### The mean nearest-neighbour distance, work function and maximum atomic spin moment of films with (11-20) faces

The table lists the mean nearest-neighbour distance, work function and maximum atomic spin moment of 9 films with (11-20) faces. The values were calculated with PBEsol in the unnamed plane-wave code.

```
crystal              crystal structure                    film  mean nearest-neighbour distance (Å)  work function (eV)  max. spin moment of an atom (μB)
CoCu(11-20)                    WC type                   7.4 Å                                 2.36                4.53                              1.82
MnPtSb2(11-20)                       –  8 Å, Pt at the surface                                 2.65                4.93                              2.41
Hf2CrCN2(11-20)                   P3m1                   7.9 Å                                 2.05                3.51                              1.52
CoCu2Ru(11-20)                    P3m1                   6.4 Å                                 2.42                4.54                              1.74
FeCo5(11-20)                     P-6m2                   6.1 Å                                 2.37                4.52                              2.86
TiCrCN(11-20)                      R3m                   4.4 Å                                 1.94                4.17                              0.90
Na2MnN2(11-20)                   P-3m1                   7.4 Å                                 2.01                1.98                              2.19
Co3Ru4(11-20)                     R-3m                   3.9 Å                                 2.39                4.45                              1.51
Ti3V10Mo2C10(11-20)                  –  7 Å, Mo at the surface                                 1.98                3.97                              0.29
```

Of the crystals in the table, MnPtSb2(11-20) has the largest mean nearest-neighbour distance, at 2.65 Å. TiCrCN(11-20) has the smallest, at 1.94 Å. Crystals with a larger mean nearest-neighbour distance mostly have a larger work function as well. Hf2CrCN2(11-20) and TiCrCN(11-20) are an exception. Hf2CrCN2(11-20) has the larger mean nearest-neighbour distance (2.05 Å against 1.94 Å). Yet its work function is smaller, at 3.51 eV against 4.17 eV. Co3Ru4(11-20) and CoCu(11-20) likewise depart from the pattern. Although Co3Ru4(11-20) has a larger mean nearest-neighbour distance (2.39 Å versus 2.36 Å), its work function is smaller (4.45 eV versus 4.53 eV).